Calculated outward shift of the neighbours and maximum shift of a host atom are given for 7 point defects in crystals that contain oxygen. The calculations were done with PBE in GPAW 26.7.0.

```
crystal	crystal structure	defect	mean outward shift of neighbours (Å)	max. shift of a host atom (Å)
Bi2SeO2	I4/mmm	Se-on-Bi antisite, cell of 25 atoms	0.00	0.35
PbCO4	I4_1md	O vacancy (1-fold site), cell of 23 atoms	-0.62	0.66
HfTiO4	P2_1/m	O vacancy (2-fold site), cell of 23 atoms	-0.16	0.28
ZrTiPb2O6	Amm2	O vacancy (next to 1 Ti and 1 Zr), cell of 29 atoms	0.15	0.32
Ta2O5	Pbam	O vacancy (site 3 of 3), cell of 27 atoms	-0.24	0.47
Zr2SiGeO8	I-4	O vacancy (next to 1 Ge), cell of 23 atoms	-0.34	0.34
In5CuO8	F-43m	In vacancy (4-fold site), cell of 27 atoms	0.14	0.14
```

Of all entries, the outward shift of the neighbours of the O vacancy in ZrTiPb2O6 is largest (0.15 Å). That of the O vacancy in PbCO4 is smallest (-0.62 Å). On the whole, the outward shift of the neighbours is smaller in crystals whose maximum shift of a host atom is larger. The trend is not without exceptions. Against this tendency, the outward shift of the neighbours of the Se-on-Bi antisite in Bi2SeO2 (0.00 Å) is larger than that of the O vacancy in HfTiO4 (-0.16 Å), although the Se-on-Bi antisite in Bi2SeO2 has a larger maximum shift of a host atom (0.35 Å against 0.28 Å).